For 17 crystals with the wurtzite structure, the band gaps were computed at the r2SCAN level with GPAW 26.7.0. The values are given in the table. The calculations were carried out on structures relaxed with PBE. The column for mean atomic mass followed from the composition alone and did not depend on the calculations.

| crystal | band gap (eV) | mean atomic mass (u) |
|---|---|---|
| AlN | 4.74 | 20.49 |
| MgSe | 3.25 | 51.64 |
| SiC | 2.70 | 20.05 |
| ZnS | 2.64 | 48.72 |
| AlP | 2.32 | 28.98 |
| AlAs | 2.14 | 50.95 |
| GaP | 1.69 | 50.35 |
| CdS | 1.52 | 72.23 |
| PbSe | 1.47 | 143.09 |
| AlSb | 1.33 | 74.37 |
| ZnO | 1.16 | 40.69 |
| CdSe | 1.00 | 95.69 |
| HgTe | 0.00 | 164.09 |
| InAs | 0.00 | 94.87 |
| HgS | 0.00 | 116.33 |
| InSb | 0.00 | 118.29 |
| HgSe | 0.00 | 139.78 |

The mean atomic mass tended to fall as the band gap rose. One deviation concerned PbSe and InAs. Although PbSe had the larger band gap, with 1.47 eV against 0.00 eV, its mean atomic mass (143.09 u) was higher than that of InAs (94.87 u). Replacing one element by the next heavier member of its group decreased the band gap at each step: ZnS 2.64 eV, CdS 1.52 eV, HgS 0.00 eV.